Crystals of two elements: longitudinal speed of sound, density of states near the Fermi level and volume per atom

We calculate the longitudinal speed of sound, density of states near the Fermi level and volume per atom of 9 crystals of two elements with PBE in CP2K 2026.2, and the following table reports the results. The formula of each crystal fixes its mean atomic mass, so this column is not a computed result.

| crystal | longitudinal speed of sound (km/s) | DOS within 0.2 eV of the Fermi level (states/eV per atom) | volume per atom (Å³) | mean atomic mass (u) |
|---|---|---|---|---|
| Co2P (antifluorite) | 7.195 | 0.56 | 11.435 | 49.61 |
| WP (WC type) | 5.970 | 0.39 | 14.592 | 107.41 |
| V2W (cubic Laves) | 5.738 | 0.54 | 14.214 | 95.24 |
| SrSi2 (I4_1/amd) | 5.489 | 0.28 | 22.896 | 47.93 |
| ReW (Cmmm) | 5.158 | 0.82 | 15.463 | 185.03 |
| PtSi (NiAs type) | 4.724 | 0.37 | 16.141 | 111.58 |
| TaW (CsCl type) | 4.387 | 0.73 | 16.924 | 182.39 |
| Ta3W (P4/mmm) | 4.301 | 1.05 | 17.511 | 181.67 |
| LaSe (rock salt) | 4.149 | 0.53 | 28.660 | 108.94 |

The longitudinal speed of sound spans a range from 4.149 km/s for LaSe to 7.195 km/s for Co2P. The table shows a general tendency for the volume per atom to drop as the longitudinal speed of sound grows. Compare SrSi2 with PtSi. The longitudinal speed of sound of SrSi2 is higher (5.489 km/s against 4.724 km/s), while its volume per atom is larger (22.896 Å³ against 16.141 Å³).